### Net spin moment per atom and band gap on the k-point mesh for crystals that contain lanthanum: calculated values

Below, the net spin moment per atom and band gap on the k-point mesh are listed for 8 crystals that contain lanthanum. These values were obtained from calculations with r2SCAN in VASP 6.6.1. The calculations were done on structures that had previously been relaxed with PBE+U. Zero stands for any gap under 0.1 eV. The column with the mean atomic mass is given by the formula alone and is not a calculated result.

```
crystal     structure  net moment per atom (μB)  gap on the k-point mesh (eV)  mean atomic mass (u)
LaMn6CoO12       C2/m                       1.2                          0.00                  36.0
LaCr3CuO8        P3m1                       0.5                          0.00                  37.4
NaLaVO4        P4/nmm                       0.0                          0.70                  39.5
SrLaMn3O7        P2_1                       0.3                          0.62                  41.9
La2Mn2O7       Cmc2_1                       0.5                          0.47                  45.4
RbLaVO4        P4/nmm                       0.0                          0.89                  48.5
BaLaMnO4         Aem2                       0.6                          0.00                  56.5
La4CoCuO8        Cmmm                       0.2                          0.00                  57.6
```

For the 4 crystals that contain manganese, the mean net spin moment per atom is 0.7 μB. For the remaining ones, it is 0.2 μB. The band gap on the k-point mesh and the net spin moment per atom broadly run in opposite directions: the crystals with a larger band gap on the k-point mesh mostly have a smaller net spin moment per atom. Against this tendency, La2Mn2O7 has a larger band gap on the k-point mesh than La4CoCuO8 (0.47 eV against 0.00 eV) and still a larger net spin moment per atom (0.5 μB against 0.2 μB).